The distance to the site's neighbours and change in volume per atom shown here for 12 point defects in crystals that contain sulfur are calculated values. SevenNet 0.13.0 was used, with SevenNet-0 as the method.

| crystal | crystal structure | defect | mean distance to neighbours (Å) | change in volume (%) |
|---|---|---|---|---|
| KS | P-62m | P-doped, cell of 36 atoms | 2.01 | 1.129 |
| CdZnS2 | P3m1 | 12.5% N | 2.12 | -4.685 |
| CuS | P4_2/mmc | Al-doped, cell of 32 atoms | 2.32 | 0.231 |
| MnCu2SnS4 | I-42m | 25% Mg | 2.45 | 4.444 |
| Cd4TeS3 | P-43m | P-doped, cell of 32 atoms | 2.52 | 0.536 |
| ScAlGaInS6 | R3 | Sn-doped, cell of 40 atoms | 2.58 | 1.691 |
| ZrSn3S8 | R-3m | P-doped, cell of 24 atoms | 2.60 | -0.386 |
| ScS | rock salt | 12.5% Se | 2.72 | 1.923 |
| Pb6Se5S | P2/m | 8.33% In | 2.93 | -1.201 |
| Sr4Se3S | R-3m | P-doped, cell of 32 atoms | 3.07 | 0.657 |
| Pb2SeS | R-3m | Sb-doped, cell of 28 atoms | 3.14 | 1.086 |
| LaCuSO | P4/nmm | Cl-doped, cell of 32 atoms | 3.16 | 2.437 |

In this table, change in volume per atom and distance to the site's neighbours do not appear to be related in any clear way. The 3 crystals that contain selenium have a mean distance to the site's neighbours of 3.05 Å, the others one of 2.50 Å.